Maximum atomic spin moment and gap between filled and empty levels across a set of manganese-doped crystals that contain selenium

The table below lists the maximum atomic spin moment and gap between filled and empty levels of 6 manganese-doped crystals that contain selenium. All values were calculated with PBEsol in the unnamed plane-wave code.

| crystal | crystal structure | defect | max. spin moment of an atom (μB) | gap between filled and empty levels (eV) |
|---|---|---|---|---|
| ScBiSb2Se6 | – | Mn-doped, sheet, cell of 40 atoms | 3.516 | 0.280 |
| Cu2ZnSnSe4 | I-4 | Mn-doped, cell of 32 atoms | 3.540 | 0.000 |
| ZnCdSeS | Pmm2 | Mn-doped, +0.75% biaxial strain in the (100) plane, cell of 32 atoms | 3.989 | 0.688 |
| ZnSe | wurtzite | Mn-doped, cell of 36 atoms | 4.185 | 1.065 |
| CdSe | wurtzite | Mn-doped, cell of 36 atoms | 4.226 | 0.374 |
| MgSe | zinc blende | Mn-doped, cell of 54 atoms | 4.258 | 1.929 |

Among these crystals, the gap between filled and empty levels is largest for Mn-doped MgSe, where it reaches 1.929 eV. It is smallest for Mn-doped Cu2ZnSnSe4, at 0.000 eV. The gap between filled and empty levels and the maximum atomic spin moment tend to go together here. In most cases, a crystal whose gap between filled and empty levels is larger also has a maximum atomic spin moment that is larger, although there can be exceptions. Mn-doped ScBiSb2Se6 does not follow this pattern. Its gap between filled and empty levels of 0.280 eV is larger than the 0.000 eV of Mn-doped Cu2ZnSnSe4, yet its maximum atomic spin moment, 3.516 μB, is smaller than that of Mn-doped Cu2ZnSnSe4 (3.540 μB).